Effective electron mass and Debye temperature across crystals that contain lithium, as calculated

Each of the 13 crystals that contain lithium in this table has its effective electron mass and Debye temperature from a PBEsol calculation run in VASP.

| crystal | electron mass (mₑ) | elastic Debye temperature (K) |
|---|---|---|
| Na7LiSe4 (P-43m) | 0.231 | 264.30 |
| BaLi2GeSe4 (I-42m) | 0.369 | 231.56 |
| Li3InCo2O6 (C2/m) | 1.746 | 522.75 |
| K3LiBr4 (Pm-3m) | 0.403 | 184.69 |
| LiZnF3 (Pnma) | 0.538 | 436.10 |
| Li2PtH4 (I4/mmm) | 0.351 | 272.31 |
| BaLi2S2 (P-3m1) | 0.651 | 339.36 |
| RbLiS (P4/nmm) | 0.316 | 274.62 |
| NaLi3Te2 (Pn-3m) | 0.373 | 229.61 |
| Na3Li3Br2Cl4 (C2/m) | 0.381 | 300.03 |
| LiTa2AgO6 (R32) | 0.595 | 436.02 |
| BaLiBi (P-6m2) | 0.066 | 187.53 |
| LiSiBS4 (I-4) | 0.495 | 417.61 |

- In most rows, Debye temperature and effective electron mass move together: a higher Debye temperature usually comes with a larger effective electron mass.
- RbLiS and K3LiBr4 do not fit the pattern. The Debye temperature of RbLiS, 274.62 K, is higher than that of K3LiBr4, 184.69 K, but its effective electron mass is smaller: 0.316 mₑ versus 0.403 mₑ.
- At the top stands Li3InCo2O6, whose effective electron mass of 1.746 mₑ is the largest in the table. At the other end lies BaLiBi, at 0.066 mₑ.